Table of films that contain tellurium with computed mean nearest-neighbour distance and band gap

The table below lists mean nearest-neighbour distance and band gap for 7 films that contain tellurium, all calculated with r2SCAN+D3(BJ)-ATM in the unnamed code.

| crystal | crystal structure | film | mean nearest-neighbour distance (Å) | band gap (eV) |
|---|---|---|---|---|
| Pd3PtTe2Se2(10-10) | – | 7 Å, Se at the surface | 2.67 | 0.00 |
| Pd3PtTe4(10-10) | – | 7 Å, Te at the surface | 2.72 | 0.00 |
| ZnHg2Te2S(010) | – | 13 Å, S at the surface | 2.54 | 0.54 |
| ZnHg2Te2Se(010) | – | 13 Å, Se at the surface | 2.60 | 0.73 |
| ZnHg2Te3(010) | – | 13 Å, Te at the surface | 2.68 | 0.95 |
| ZnHg2TeS2(100) | Imm2 | 8.6 Å | 2.40 | 1.48 |
| Sc6TeO12(11-20) | R-3 | 9.2 Å | 1.96 | 3.80 |

The mean nearest-neighbour distance and the band gap tend to move in opposite directions: where the mean nearest-neighbour distance is larger, the band gap is mostly smaller. The tendency does not hold for ZnHg2Te3(010) compared with ZnHg2Te2S(010). Although the mean nearest-neighbour distance of ZnHg2Te3(010) is larger, at 2.68 Å against 2.54 Å, its band gap of 0.95 eV is larger than the 0.54 eV of ZnHg2Te2S(010).